The following table gives calculated values for 10 crystals that contain chlorine. The volume per atom and density were computed with r2SCAN, and all runs were performed with VASP.

| crystal | structure | volume per atom (Å³) | density (g/cm³) |
|---|---|---|---|
| HCl | rock salt | 11.66 | 2.6 |
| AgCl | NiAs type | 21.52 | 5.5 |
| NaZnCl3 | cubic perovskite | 22.93 | 2.8 |
| BaHCl | P4/nmm | 23.66 | 4.1 |
| CaCl2 | fluorite | 25.07 | 2.5 |
| WCl6 | R-3 | 27.59 | 3.4 |
| TlCl | CsCl type | 28.22 | 7.1 |
| SrCaCl3 | P4mm | 32.06 | 2.4 |
| TlCl | rock salt | 33.33 | 6.0 |
| KSrCl3 | cubic perovskite | 35.81 | 2.2 |

The data do not show any evident connection between the density and the volume per atom. Throughout, the density is computed from the mean atomic mass and the volume per atom: the former, in u, is divided by the latter, in Å³, and the quotient is multiplied by 1.6605 to yield g/cm³. Of the crystals in the table, TlCl (CsCl type) has the highest density, at 7.1 g/cm³, and KSrCl3 the lowest, at 2.2 g/cm³.